Calculated minimum direct gap, density and mean nearest-neighbour distance of crystals that contain tantalum

The table lists the minimum direct gap, density and mean nearest-neighbour distance of 9 crystals that contain tantalum. All values were calculated with TM in VASP 6.6.1.

| crystal | minimum direct gap (eV) | density (g/cm³) | mean nearest-neighbour distance (Å) |
|---|---|---|---|
| KTaO3 (R-3) | 4.71 | 5.872 | 2.076 |
| KTaO3 (Cmmm) | 2.85 | 6.637 | 2.142 |
| TaCu3Se4 (P-43m) | 0.90 | 6.700 | 2.395 |
| Ta3NbO10 (Cm) | 1.99 | 6.769 | 1.936 |
| KTaO3 (cubic perovskite) | 2.83 | 6.941 | 2.167 |
| Ba2ScTaO6 (Fm-3m) | 3.19 | 7.058 | 2.199 |
| Ba2LaTaO6 (C2/m) | 3.73 | 7.104 | 2.183 |
| Ba2TaAlO6 (Fm-3m) | 3.63 | 7.591 | 2.143 |
| Ta2O5 (C2/c) | 3.46 | 8.740 | 1.893 |

Across the table, the density is highest for Ta2O5 and lowest for KTaO3 (R-3). The two values are 8.740 g/cm³ and 5.872 g/cm³. The density and the minimum direct gap do not appear to be related in any clear way in these data. With 6.637 g/cm³ and 6.700 g/cm³, the densities of KTaO3 (Cmmm) and TaCu3Se4 are close. Their minimum direct gaps of 2.85 eV and 0.90 eV are not.